Each row of the table is one of 10 films that contain selenium, and the columns give the surface energy, mean nearest-neighbour distance, ionisation energy and band gap. These values were obtained by calculation with PBEsol in the unnamed plane-wave code.

\begin{tabular}{lrrrrrr}
\hline
crystal & crystal structure & film & surface energy (J/m²) & mean nearest-neighbour distance (Å) & ionisation energy (eV) & band gap (eV) \\
\hline
Pb2TeSe(001) & C2/m & 7.3 Å & 0.44 & 2.94 & 4.15 & 0.27 \\
Pb2SeS(110) & P2/m & 3.7 Å & 0.53 & 2.67 & 4.21 & 0.44 \\
GaCdSbSe(11-20) & R3m & 19.4 Å & 0.42 & 2.54 & 4.89 & 0.66 \\
BaAgSeF(100) & P4/nmm & 6.5 Å & 0.63 & 2.55 & 3.52 & 1.11 \\
SnPb2Se3(11-20) & P-3m1 & 4.3 Å & 0.26 & 2.77 & 4.63 & 1.25 \\
Cd5TeSeS3(11-20) & R3m & 8.5 Å & 0.31 & 2.52 & 5.66 & 1.40 \\
ZnSnTeSe(11-20) & R3m & 4.1 Å & 0.12 & 2.55 & 5.02 & 1.49 \\
ZnSe(11-20) & R3m & 10.0 Å & 0.39 & 2.40 & 5.72 & 1.90 \\
MgZnSe2(11-20) & R3m & 10.2 Å & 0.44 & 2.44 & 5.89 & 2.13 \\
Sr5TeSe4(001) & I4/m & 6.3 Å & 0.36 & 3.06 & 4.63 & 2.26 \\
\hline
\end{tabular}

As a rough rule, crystals with a larger band gap also tend to have a higher ionisation energy. Sr5TeSe4(001) and Cd5TeSeS3(11-20) run against this tendency. Sr5TeSe4(001) has the larger band gap of the two (2.26 eV and 1.40 eV), while its ionisation energy is lower (4.63 eV and 5.66 eV). A second case worth looking at involves BaAgSeF(100) and Pb2SeS(110). Here BaAgSeF(100) has the larger band gap, with 1.11 eV against 0.44 eV for Pb2SeS(110). Its ionisation energy, however, is lower, at 3.52 eV compared with 4.21 eV for Pb2SeS(110). Group the crystals by whether they contain lead. The 3 that do have a mean band gap of 0.65 eV, the others one of 1.56 eV.